Using VASP 6.6.1 and r2SCAN, we obtained the change in volume per atom and density of states near the Fermi level of 11 germanium-doped crystals that contain nitrogen, listed in the table that follows.

| crystal | crystal structure | defect | change in volume (%) | DOS within 0.4 eV of the Fermi level (states/eV per atom) |
|---|---|---|---|---|
| Al2InPN2 | P3m1 | Ge-doped, cell of 24 atoms | 5.25 | 0.16 |
| YIn3N4 | Pm-3m | Ge-doped, cell of 32 atoms | 4.85 | 0.20 |
| ZrHfCN | R3m | Ge-doped, cell of 28 atoms | 4.05 | 0.24 |
| Ga6PN5 | P3m1 | Ge-doped, cell of 36 atoms | 4.04 | 0.10 |
| TaNbCN | Pmm2 | Ge-doped, cell of 32 atoms | 3.82 | 0.52 |
| Hf4CN3 | Pm-3m | Ge-doped, cell of 32 atoms | 3.76 | 0.28 |
| ZrTiCN | R3m | Ge-doped, cell of 32 atoms | 3.67 | 0.34 |
| MoN | P6_3mc | Ge-doped, cell of 32 atoms | 1.31 | 0.44 |
| HfTiN2 | Pmmn | Ge-doped, cell of 32 atoms | 1.25 | 0.32 |
| Al2PN | R-3m | Ge-doped, cell of 28 atoms | 1.01 | 0.18 |
| Al4PN3 | P3m1 | Ge-doped, cell of 32 atoms | -0.10 | 0.13 |

The density of states near the Fermi level ranges from 0.10 states/eV per atom for Ge-doped Ga6PN5 to 0.52 states/eV per atom for Ge-doped TaNbCN. The change in volume per atom and the density of states near the Fermi level vary largely independently of each other across the table. Ge-doped TaNbCN (3.82 %) and Ge-doped Hf4CN3 (3.76 %) match closely in change in volume per atom. Their density of states near the Fermi level, however, is 0.52 states/eV per atom and 0.28 states/eV per atom, respectively. The mean density of states near the Fermi level is 0.14 states/eV per atom among the 4 entries that contain phosphorus and 0.33 states/eV per atom among those that do not.